Surface energy and work function across films that contain antimony

Calculations with LDA, run in Quantum ESPRESSO, supply the surface energy and work function of the 12 films that contain antimony in the table.

```
crystal          crystal structure    film  surface energy (J/m²)  work function (eV)
LaAuSb2(100)                P4/nmm   8.8 Å                    1.0                3.94
CoOsSb4(110)                  P2/m   5.6 Å                    0.7                4.44
Al4InSbAs4(010)               Imm2   6.2 Å                    0.8                5.21
Ga3SbAsP(100)                 Imm2   6.0 Å                    0.8                4.90
GaInSb2(11-20)                 R3m   6.6 Å                    0.6                4.81
PdSb(11-20)              NiAs type   4.1 Å                    0.8                4.37
IrSbS(100)                  Pmn2_1   5.8 Å                    1.7                5.12
SnPbSb2(11-20)                 R3m   6.2 Å                    0.4                4.48
ScSb(110)                rock salt  10.2 Å                    1.3                4.47
GaSb(110)              zinc blende   6.4 Å                    0.7                4.83
MnSiSb2(11-20)                P3m1   4.0 Å                    0.6                5.00
CoAgSb2(10-10)               P-3m1  13.9 Å                    0.9                4.73
```

Al4InSbAs4(010) has the largest work function in the table, 5.21 eV, and LaAuSb2(100) the smallest, 3.94 eV. The work function varies from crystal to crystal without any evident link to the surface energy.